Table of density and density of states near the Fermi level for crystals that contain palladium

For each of 6 crystals that contain palladium, the table shows the density and density of states near the Fermi level. These figures were computed with WC, using SIESTA.

| crystal | structure | density (g/cm³) | DOS within 0.2 eV of the Fermi level (states/eV per atom) |
|---|---|---|---|
| PdPb2 | I4/mcm | 12.258 | 0.50 |
| NiPdB | Pmn2_1 | 8.787 | 0.33 |
| YPd3 | Cu3Au type | 10.090 | 0.51 |
| ZrTiPd2Si4 | Pm | 6.266 | 0.41 |
| In2NiAuPd2 | P3m1 | 11.940 | 0.44 |
| Ni2Pd2Si3Ge | Pm | 7.351 | 0.30 |

Among these crystals, YPd3 has the highest density of states near the Fermi level (0.51 states/eV per atom) and Ni2Pd2Si3Ge the lowest density of states near the Fermi level (0.30 states/eV per atom). There is a broad trend in the table. A higher density of states near the Fermi level tends to go with a higher density, though not in every case. Compare YPd3 with PdPb2. With 0.51 states/eV per atom against 0.50 states/eV per atom, YPd3 has the higher density of states near the Fermi level. Its density, however, is lower, at 10.090 g/cm³ against 12.258 g/cm³. Taken as a group, the 3 crystals that contain nickel have a mean density of states near the Fermi level of 0.36 states/eV per atom. The remaining crystals have a mean of 0.47 states/eV per atom.